Basal-plane Drude plasma energy, density, c-axis product of resistivity and mean free path and density of states near the Fermi level of elemental crystals

Each row of the table is one of 12 elemental crystals, and the columns give the basal-plane Drude plasma energy, density, c-axis product of resistivity and mean free path and density of states near the Fermi level. All values come from calculations with r2SCAN, run in the unnamed code.

| crystal | structure | basal-plane Drude plasma energy (eV) | density (g/cm³) | c-axis product of resistivity and mean free path (×10⁻¹⁶ Ω m²) | DOS within 0.2 eV of the Fermi level (states/eV per atom) |
|---|---|---|---|---|---|
| Cd | P6_3/mmc | 7.87 | 8.6 | 11.09 | 0.290 |
| La | P6_3/mmc | 3.82 | 6.2 | 10.84 | 1.480 |
| Pt | P6_3/mmc | 7.94 | 21.1 | 9.50 | 1.645 |
| Au | R-3m | 9.06 | 18.6 | 9.13 | 0.278 |
| Au | I4/mmm | 9.15 | 18.7 | 8.59 | 0.270 |
| Pd | R-3m | 6.65 | 11.8 | 8.05 | 2.183 |
| Cu | P6_3/mmc | 8.91 | 9.2 | 7.03 | 0.299 |
| Sc | R-3m | 3.18 | 3.0 | 7.00 | 1.919 |
| Pt | R-3m | 8.14 | 21.1 | 6.62 | 1.712 |
| Pt | hcp | 8.73 | 21.0 | 4.65 | 1.580 |
| Al | I4_1/amd | 12.39 | 2.4 | 4.55 | 0.462 |
| Rh | P6_3/mmc | 8.18 | 12.4 | 3.51 | 1.435 |

There is a tendency, with some exceptions, for the basal-plane Drude plasma energy to be lower in crystals where the density of states near the Fermi level is higher. Pt (hcp) and Cd go against this tendency. The density of states near the Fermi level of Pt (hcp) (1.580 states/eV per atom) is higher than that of Cd (0.290 states/eV per atom), yet its basal-plane Drude plasma energy (8.73 eV) is higher than the basal-plane Drude plasma energy of Cd (7.87 eV). For the 3 crystals in the table that contain platinum, the density of states near the Fermi level averages 1.646 states/eV per atom, while the remaining crystals average 0.957 states/eV per atom. The density of states near the Fermi level ranges from 0.270 states/eV per atom for Au (I4/mmm) to 2.183 states/eV per atom for Pd.